## Results for crystals that contain lutetium: mean nearest-neighbour distance, formation energy and density

The table lists the mean nearest-neighbour distance, formation energy and density of 8 crystals that contain lutetium, calculated with SevenNet-l3i5 in SevenNet. The mean atomic mass needed no calculation beyond the formula.

| crystal | structure | mean nearest-neighbour distance (Å) | formation energy (eV/atom) | mean atomic mass (u) | density (g/cm³) |
|---|---|---|---|---|---|
| Lu2YAl3O9 | Cmmm | 1.9832 | -3.16 | 44 | 7.31 |
| Lu2TiAlO6 | Fm-3m | 2.0053 | -2.97 | 52 | 8.12 |
| LuNbO4 | P2/c | 1.9838 | -3.11 | 55 | 7.65 |
| La2LuScO6 | P3m1 | 2.2405 | -3.40 | 59 | 6.81 |
| LuYNi4Si4 | C2/m | 2.4358 | -0.86 | 61 | 6.88 |
| LaLuGa2S6 | P4/mmm | 2.5245 | -0.86 | 65 | 5.19 |
| La3LuCl4O4 | I4mm | 2.5607 | -3.15 | 66 | 5.76 |
| LuYIr6C4 | P6/mmm | 2.3262 | 0.11 | 122 | 15.61 |

Crystals with a larger mean nearest-neighbour distance mostly had a higher mean atomic mass as well. LaLuGa2S6 and LuYIr6C4 went against this. LaLuGa2S6 had the larger mean nearest-neighbour distance, 2.5245 Å against 2.3262 Å, but its mean atomic mass, 65 u, was lower than the 122 u of LuYIr6C4. The smallest mean nearest-neighbour distance in the table belonged to Lu2YAl3O9 (1.9832 Å), the largest to La3LuCl4O4 (2.5607 Å).